## Films with (110) faces compared by minimum direct gap, electron affinity and mean nearest-neighbour distance

Listed below are minimum direct gap, electron affinity and mean nearest-neighbour distance of 8 films with (110) faces. Every value was calculated with PBEsol using GPAW.

```
crystal       crystal structure                    film  minimum direct gap (eV)  electron affinity (eV)  mean nearest-neighbour distance (Å)
Cs2SiF6(110)              Fm-3m                   6.3 Å                    6.507                   1.351                               2.0114
MgZnO2(110)                   –  8 Å, Zn at the surface                    2.668                   3.310                               2.1088
LiAgCl2(110)             P4/mmm                   8.0 Å                    3.080                   3.663                               2.5904
PbTe(110)             rock salt                   9.1 Å                    0.891                   3.939                               3.0324
ZnSe(110)           zinc blende                  12.0 Å                    1.716                   3.949                               2.4037
GaP(110)            zinc blende                  15.6 Å                    1.653                   4.294                               2.3611
AlAs(110)           zinc blende                  14.1 Å                    1.324                   4.610                               2.4471
GeSe2(110)                I-42d                  12.2 Å                    1.463                   4.650                               2.3255
```

The electron affinity is largest for GeSe2(110) (4.650 eV) and smallest for Cs2SiF6(110) (1.351 eV). Crystals with a larger minimum direct gap mostly have a smaller electron affinity, though not without exceptions. Compare GaP(110) with PbTe(110): GaP(110) has the larger minimum direct gap, 1.653 eV against 0.891 eV, and still its electron affinity (4.294 eV) is larger than that of PbTe(110) (3.939 eV).